**Results for crystals of space group Pmm2: density and volume per atom**

Calculations with EAM in LAMMPS provide the density and volume per atom of 10 crystals of space group Pmm2, which are set out in the table below.

```
crystal,density (g/cm³),volume per atom (Å³)
FeNi,8.4,11.3
Co4Ni2Cu5Pt,10.4,11.5
Fe2Co3Pt,11.5,11.7
Fe2CoCu3Pt2,13.0,12.0
ZrCu6W,10.4,13.1
AlCu3Ag4,8.8,15.4
PdPt3Mo2,15.8,15.4
CuPtW2,16.7,15.6
TaPt2Mo,17.0,16.3
Au3Pd,17.6,16.5
```

The highest density in the table is found for Au3Pd, namely 17.6 g/cm³, and the lowest for FeNi, namely 8.4 g/cm³. There is a general tendency for the density to increase along with the volume per atom: a larger volume per atom usually goes together with a higher density. The comparison between AlCu3Ag4 and Fe2Co3Pt does not fit this picture. The volume per atom of AlCu3Ag4 is 15.4 Å³, larger than the 11.7 Å³ of Fe2Co3Pt, but the density of AlCu3Ag4 is lower, at 8.8 g/cm³ compared with 11.5 g/cm³. For any crystal, the mean atomic mass divided by the volume per atom gives the density. Expressing the mass in u and the volume in Å³, a factor of 1.6605 converts this ratio to g/cm³. Although the volume per atom of AlCu3Ag4 (15.4 Å³) is almost identical to that of CuPtW2 (15.6 Å³), the two differ markedly in density, with 8.8 g/cm³ against 16.7 g/cm³.